Below are 11 crystals with the rock-salt structure. Their lattice parameter a and density come from calculations with rSCAN, run in VASP 6.6.1. One column needs no calculation at all. The mean atomic mass comes straight from the chemical formula.

| crystal | a (Å) | mean atomic mass (u) | density (g/cm³) |
|---|---|---|---|
| SrSe | 6.27 | 83 | 4.5 |
| SnTe | 6.37 | 123 | 6.3 |
| GeSn | 5.74 | 96 | 6.7 |
| HfC | 4.63 | 95 | 12.8 |
| ScSe | 5.46 | 62 | 5.1 |
| TiC | 4.32 | 30 | 4.9 |
| SnS | 5.80 | 75 | 5.1 |
| PbSe | 6.16 | 143 | 8.1 |
| ZrC | 4.70 | 52 | 6.6 |
| AgCl | 5.53 | 72 | 5.6 |
| KF | 5.30 | 29 | 2.6 |

The lattice parameter a is largest for SnTe (6.37 Å) and smallest for TiC (4.32 Å). Most crystals with a larger lattice parameter a also have a higher mean atomic mass. This is a tendency, not a strict rule. The tendency does not hold everywhere. Take ScSe and HfC. The lattice parameter a of ScSe is 5.46 Å and that of HfC is 4.63 Å, so ScSe has the larger lattice parameter a. Even so, the mean atomic mass of ScSe is lower than that of HfC, 62 u compared with 95 u. A further exception comes from SrSe and GeSn. Here SrSe has a larger lattice parameter a of 6.27 Å, while GeSn has 5.74 Å. Even so, the mean atomic mass of SrSe is lower: 83 u against 96 u.